## Estimated Vickers hardness and Poisson's ratio in a set of crystals that contain carbon

In the following table I have gathered the estimated Vickers hardness and Poisson's ratio of 11 crystals that contain carbon, which were obtained from MACE-MPA-0 calculations carried out in MACE.

| crystal | estimated Vickers hardness (GPa) | Poisson's ratio |
|---|---|---|
| GeSn3C2 (P3m1) | 3 | 0.375 |
| GeSn3C2 (Imm2) | 5 | 0.332 |
| Si6SnC (R3m) | 4 | 0.328 |
| Si3GeC2 (I-4m2) | 10 | 0.302 |
| Si5Ge2Sn2C (Cm) | 5 | 0.301 |
| Ge5Sn2C (P3m1) | 5 | 0.291 |
| Si5Ge4C (Imm2) | 5 | 0.287 |
| Si2C (I-4m2) | 11 | 0.284 |
| Ge11C (P3m1) | 5 | 0.273 |
| Si7SnC8 (F-43m) | 21 | 0.220 |
| SiC7 (P-43m) | 31 | 0.193 |

In most cases, the crystals with a higher Poisson's ratio are the ones whose estimated Vickers hardness is lower, so the two properties tend to change in opposite directions. One exception can be seen when comparing Si3GeC2 with Si5Ge4C. Although Si3GeC2 has the higher Poisson's ratio (0.302 against 0.287), its estimated Vickers hardness of 10 GPa is higher than that of Si5Ge4C, which is 5 GPa.